Values for volume per atom and formation energy of 21 crystals that contain germanium come from optB88-vdW calculations run in CP2K 2026.2.

| crystal | volume per atom (Å³) | formation energy (eV/atom) |
|---|---|---|
| ZrTi3Ge2 (I4mm) | 17.421 | -0.606 |
| Si2GeN4 (P2_1/m) | 11.254 | -0.827 |
| Ge5Se7S3 (P3m1) | 22.857 | -0.162 |
| Ge7Pb3 (Cm) | 29.721 | 0.155 |
| Si7Ge (P-43m) | 20.788 | 0.013 |
| Ge2BiSb3Te8 (R3m) | 33.499 | -0.148 |
| GePb6C5 (P3m1) | 21.426 | 1.339 |
| TaNb2Ge6 (C222) | 16.937 | -0.182 |
| GaPt6SiGe (P-6) | 15.635 | -0.388 |
| Pt6Si2Ge (P-6) | 15.370 | -0.409 |
| Pd2SiGeS6 (Cm) | 21.371 | -0.588 |
| ZrSi5Ge4C2 (Pm) | 17.556 | 0.147 |
| W2MoSi5Ge (Cm) | 14.162 | -0.106 |
| CdGe2I6 (P-3m1) | 37.821 | -0.818 |
| Zr3TaSi2Ge2 (Pm) | 17.931 | -0.585 |
| Ge2BiSbSe5 (R3m) | 27.845 | -0.284 |
| Sc2GeSe4 (R3m) | 25.075 | -1.329 |
| V2W2Si5Ge3 (Pm) | 14.279 | -0.026 |
| Si4Ge2SnC3 (Cm) | 15.682 | 0.317 |
| W3MoSi7Ge (Pmm2) | 14.101 | -0.090 |
| Ge3N4 (Fd-3m) | 10.419 | 0.016 |

I see no consistent link between the formation energy and the volume per atom in these data. At 1.339 eV/atom, the formation energy of GePb6C5 is the highest here. The formation energy of Sc2GeSe4, -1.329 eV/atom, is the lowest.